We calculate the minimum direct gaps of 9 crystals of four elements with PBE0 in VASP and collect the values in the table below. All structures were relaxed with PBEsol before these calculations. The mean atomic mass is not a result of the calculations but follows from the formula. Such calculations leave open whether all these crystals can be made, and several of them exist only as calculated structures.

\begin{tabular}{lrrr}
\hline
crystal & structure & minimum direct gap (eV) & mean atomic mass (u) \\
\hline
Ga2InB2As5 & I-4m2 & 1.63 & 65.0 \\
Sc2Sn2Te4Se & Cm & 1.89 & 101.9 \\
ZrPbSeO2 & P4/mmm & 2.27 & 81.9 \\
ZrTiPb2O6 & Pmm2 & 4.33 & 64.9 \\
CsRbGe2Br6 & Pm & 4.77 & 84.3 \\
Sc2AlGaN4 & I-4 & 4.92 & 30.3 \\
Ba2ZrTiO6 & Amm2 & 5.35 & 51.0 \\
KScTi2O6 & Pmm2 & 5.62 & 27.6 \\
KYHf2O6 & P4/mmm & 5.76 & 58.1 \\
\hline
\end{tabular}

A higher mean atomic mass tends to go with a smaller minimum direct gap. CsRbGe2Br6 and Ga2InB2As5 go against this tendency: CsRbGe2Br6 has the higher mean atomic mass (84.3 u against 65.0 u), yet its minimum direct gap is larger (4.77 eV against 1.63 eV). KYHf2O6 has the largest minimum direct gap in the table, 5.76 eV, and Ga2InB2As5 the smallest, 1.63 eV.